## Calculated values for crystals of three elements: mean nearest-neighbour distance and density

Here we turn to 16 crystals of three elements. Their mean nearest-neighbour distance and density, as listed in the table, come from calculations with revPBE performed in SIESTA 5.4.2. The column for mean atomic mass stands apart from the others, being derived from the formula rather than calculated.

| crystal | mean atomic mass (u) | mean nearest-neighbour distance (Å) | density (g/cm³) |
|---|---|---|---|
| InNi6Sn (P4/mmm) | 73.2 | 2.66 | 9.00 |
| Ru4Si3Ge (R3) | 70.1 | 2.43 | 8.41 |
| Zr3Hf2N5 (Immm) | 70.1 | 2.28 | 9.56 |
| Ni4HCl (P2/m) | 45.2 | 1.90 | 5.84 |
| RuMoN2 (P-3m1) | 56.3 | 2.17 | 9.21 |
| CrWO6 (P4/mmm) | 41.5 | 1.85 | 5.22 |
| Y3GaN4 (P3m1) | 49.1 | 2.18 | 4.80 |
| BPC2 (Pmm2) | 16.5 | 1.72 | 3.19 |
| ScGaO3 (cubic perovskite) | 32.5 | 2.22 | 3.92 |
| CuAgCl2 (P-4m2) | 60.6 | 2.46 | 4.12 |
| GaInO3 (R32) | 46.5 | 2.08 | 6.42 |
| PdPt3Si4 (Pm) | 100.5 | 2.46 | 10.75 |
| GaInP2 (P-4m2) | 61.6 | 2.48 | 4.20 |
| TiTaGe4 (F222) | 86.6 | 2.68 | 8.53 |
| In2Ge2O7 (C2/m) | 44.3 | 1.87 | 5.25 |
| YAlN2 (P3m1) | 36.0 | 2.00 | 4.07 |

Crystals with a higher mean atomic mass tend to have a higher density as well. A comparison of CuAgCl2 with Ni4HCl runs the other way. With 60.6 u against 45.2 u, the mean atomic mass of CuAgCl2 is higher, while its density, 4.12 g/cm³ against 5.84 g/cm³, is lower. Of the two, CuAgCl2 has both the heavier atoms and the lower density. The volume per atom resolves this: 24.416 Å³ for CuAgCl2, 12.848 Å³ for Ni4HCl. With density defined as mass over volume per atom, the larger room per atom in CuAgCl2 accounts for the difference.